## Formation energy, density, band gap and volume per atom for a set of crystals that contain oxygen

Below, 7 crystals that contain oxygen are listed together with their formation energy, density, band gap and volume per atom. All values were computed in CP2K with LDA.

```
crystal    structure  formation energy (eV/atom)  density (g/cm³)  band gap (eV)  volume per atom (Å³)
LaScO3          Pnma                      -3.870              6.0            4.1                  12.8
Ti2GeO6         C222                      -2.734              2.7            3.7                  18.1
AlBiO3           R3c                      -2.294              8.7            2.6                  10.8
Sc2SnPbO6         R3                      -2.690              6.8            2.2                  12.5
ZnMoO4        I4_1/a                      -1.940              6.0            1.3                  10.5
IN2O            R-3m                       1.359              4.7            0.0                  15.0
CuO        rock salt                      -0.655              7.4            0.0                   8.9
```

Band gap and formation energy are negatively correlated in this set: crystals whose band gap is larger mostly have a lower formation energy. One exception concerns AlBiO3 and Sc2SnPbO6. The band gap is larger for AlBiO3 (2.6 eV) than for Sc2SnPbO6 (2.2 eV), whereas the formation energy is higher for AlBiO3 (-2.294 eV/atom) than for Sc2SnPbO6 (-2.690 eV/atom). With 1.359 eV/atom, IN2O has the highest formation energy of all entries, whereas the formation energy of LaScO3, -3.870 eV/atom, is the lowest.

Compared with measurement, band gaps from LDA are usually too small.